## Results for point defects in crystals that contain hafnium: outward shift of the neighbours, maximum shift of a host atom and maximum gap near the Fermi level

The table lists outward shift of the neighbours, maximum shift of a host atom and maximum gap near the Fermi level for 8 point defects in crystals that contain hafnium, calculated with PBEsol in Quantum ESPRESSO 7.5.

| crystal | crystal structure | defect | mean outward shift of neighbours (Å) | max. shift of a host atom (Å) | max. gap near the Fermi level (eV) |
|---|---|---|---|---|---|
| Hf2SiGeO8 | I-4 | Ge-on-Hf antisite (site 2 of 2), cell of 24 atoms | −0.034 | 0.222 | 2.176 |
| HfO2 | P4_2/nmc | O vacancy, cell of 23 atoms | −0.065 | 0.070 | 2.827 |
| Ba2HfTiO6 | Amm2 | O vacancy (next to 1 Ti), cell of 29 atoms | 0.328 | 0.334 | 2.249 |
| ZrHf2TiO8 | I-42m | Hf vacancy, cell of 23 atoms | 0.309 | 0.818 | 3.145 |
| HfTiO4 | I-4m2 | Hf-on-Ti antisite, cell of 30 atoms | 0.086 | 0.109 | 2.550 |
| Zr3HfO8 | Amm2 | Hf-on-Zr antisite (site 1 of 2), cell of 24 atoms | −0.007 | 0.010 | 4.166 |
| Zr2HfTiO8 | Pm | O vacancy (site 6 of 8), cell of 23 atoms | −0.036 | 0.123 | 2.500 |
| ZrHf3O8 | Pmm2 | Hf vacancy (site 1 of 2), cell of 23 atoms | 0.271 | 0.362 | 3.582 |

Of all the entries, the O vacancy in Ba2HfTiO6 reaches the largest outward shift of the neighbours and the O vacancy in HfO2 the smallest, with 0.328 Å and −0.065 Å respectively. Crystals with a larger outward shift of the neighbours tend to have a larger maximum shift of a host atom as well, though not in every case. The comparison of the Hf-on-Ti antisite in HfTiO4 with the Ge-on-Hf antisite in Hf2SiGeO8 runs against the tendency: the outward shift of the neighbours of the Hf-on-Ti antisite in HfTiO4 is larger (0.086 Å against −0.034 Å), whereas its maximum shift of a host atom is smaller (0.109 Å against 0.222 Å).